Table of density of states near the Fermi level, density and formation energy for crystals that contain gallium

Listed are 12 crystals that contain gallium with their density of states near the Fermi level, density and formation energy, all computed at the PBE level in the unnamed plane-wave code.

```
crystal           DOS within 0.2 eV of the Fermi level (states/eV per atom)  density (g/cm³)  formation energy (eV/atom)
BaCaGa4 (Pmmm)                                                         0.49            4.732                       -0.47
GaInSbAs3 (P3m1)                                                       0.18            5.129                       -0.02
Ga2SbAs3 (Imm2)                                                        0.20            5.173                       -0.06
AlGaInBSb4 (Cm)                                                        0.09            5.190                        0.14
GaInBAs3 (P3m1)                                                        0.05            5.232                        0.07
ScGaInAs3 (I4mm)                                                       0.40            5.593                       -0.42
GaInTe2 (P4/mmm)                                                       0.48            6.354                       -0.24
Ga4Bi3As (Amm2)                                                        0.13            6.571                       -0.04
SrZnGaPt (R3m)                                                         0.48            7.478                       -0.63
Ga4Ag3 (Amm2)                                                          0.33            7.742                        0.02
Zn3Ga2Ag3 (Pmm2)                                                       0.23            8.175                       -0.01
Li2GaPt (F-43m)                                                        0.35            8.275                       -0.66
```

BaCaGa4 has the highest density of states near the Fermi level in the table (0.49 states/eV per atom), GaInBAs3 the lowest density of states near the Fermi level (0.05 states/eV per atom). Crystals with a higher formation energy mostly have a lower density of states near the Fermi level.

Ga4Ag3 and Ga4Bi3As run against the tendency. Ga4Ag3 has the higher formation energy, 0.02 eV/atom against -0.04 eV/atom, yet the higher density of states near the Fermi level, 0.33 states/eV per atom against 0.13 states/eV per atom. The same reversal holds for GaInTe2 relative to Li2GaPt: a higher formation energy (-0.24 eV/atom against -0.66 eV/atom) together with a higher density of states near the Fermi level (0.48 states/eV per atom against 0.35 states/eV per atom). Mean density of states near the Fermi level: 0.16 states/eV per atom for the 3 crystals that contain antimony, 0.33 states/eV per atom for the rest.